### Computed volume per atom and density for crystals of space group R-3m

Using UPET with PET-OMat-S+D3(BJ), the volume per atom and density were calculated for 9 crystals of space group R-3m, and the results are collected below. The values of mean atomic mass derive from the composition, not from the calculations.

| crystal | volume per atom (Å³) | density (g/cm³) | mean atomic mass (u) |
|---|---|---|---|
| Al4C3 | 11.4 | 3.00 | 21 |
| Mg6ZnS7 | 16.9 | 3.05 | 31 |
| In2S3 | 22.1 | 4.89 | 65 |
| Nb3Br8 | 25.9 | 5.35 | 83 |
| Zr3SiO8 | 10.5 | 5.66 | 36 |
| CsPt2S3 | 25.1 | 6.82 | 103 |
| BiSbTe3 | 33.0 | 7.18 | 143 |
| CsPt2Se3 | 27.8 | 7.56 | 127 |
| Bi2Te2S | 30.6 | 7.65 | 141 |

Crystals with a larger volume per atom tend to have a higher mean atomic mass as well. The tendency does not hold for Al4C3 and Zr3SiO8. Although Al4C3 has a larger volume per atom (11.4 Å³, against 10.5 Å³ for Zr3SiO8), its mean atomic mass of 21 u is lower than the 36 u of Zr3SiO8.